# Maximum atomic spin moment and density of states near the Fermi level for a set of crystals that contain nickel

This table gives the maximum atomic spin moment and density of states near the Fermi level of 8 crystals that contain nickel. The figures were calculated, using rSCAN within GPAW 26.7.0. Structural relaxation was carried out earlier with PBE and not repeated for these calculations.

```
crystal    structure  max. spin moment of an atom (μB)  DOS within 0.2 eV of the Fermi level (states/eV per atom)
MnFeNiPt        Pmmm                              3.71                                                       0.53
MnNi3     Cu3Au type                              3.52                                                       0.49
FeNi3     Cu3Au type                              3.16                                                       0.59
Co3Ni2Ag       P-3m1                              2.02                                                       0.98
Co3Ni2Cu       P-3m1                              1.98                                                       0.87
NiPt          P4/mmm                              0.99                                                       1.08
Ni3Pt     Cu3Au type                              0.92                                                       1.27
GaNi3     Cu3Au type                              0.39                                                       0.60
```

- The highest density of states near the Fermi level in the table belongs to Ni3Pt, at 1.27 states/eV per atom, and the lowest to MnNi3, at 0.49 states/eV per atom.
- The density of states near the Fermi level and the maximum atomic spin moment tend to move in opposite directions: a higher density of states near the Fermi level mostly goes with a smaller maximum atomic spin moment.
- Compare Co3Ni2Ag with GaNi3. The density of states near the Fermi level is 0.98 states/eV per atom for Co3Ni2Ag and 0.60 states/eV per atom for GaNi3, so Co3Ni2Ag has the higher density of states near the Fermi level, but its maximum atomic spin moment is larger: 2.02 μB against 0.39 μB.
- The density of states near the Fermi level hardly separates FeNi3 (0.59 states/eV per atom) from GaNi3 (0.60 states/eV per atom). The maximum atomic spin moment, by contrast, does: 3.16 μB against 0.39 μB.